# Crystals of space group I-4m2: formation energy and density of states near the Fermi level

The following table collects calculated formation energy and density of states near the Fermi level for 11 crystals of space group I-4m2. We obtain them with LDA in SIESTA 5.4.2.

| crystal | formation energy (eV/atom) | DOS within 0.2 eV of the Fermi level (states/eV per atom) |
|---|---|---|
| In2AuBiSe2 | -0.0525 | 0.2 |
| AlIn2Sb2N | 0.0428 | 0.3 |
| CoPdB2 | -0.2611 | 0.3 |
| W2Ge3C5 | 0.6001 | 0.4 |
| AlCuPt2 | -0.5630 | 0.4 |
| InSb | -0.0331 | 0.4 |
| HfVO4 | -3.2916 | 0.5 |
| BaNiAgP2 | -0.5423 | 0.6 |
| V3W2C5 | 0.2730 | 0.6 |
| RbMn2AsSe | 0.1297 | 0.8 |
| AlCuRu2 | -0.0823 | 1.0 |

Of all entries, AlCuRu2 has the highest density of states near the Fermi level, at 1.0 states/eV per atom, and In2AuBiSe2 the lowest density of states near the Fermi level, at 0.2 states/eV per atom. The formation energy does not follow the density of states near the Fermi level in any clear way here. The mean density of states near the Fermi level is 0.3 states/eV per atom among the 3 crystals that contain indium, compared with 0.6 states/eV per atom among the others.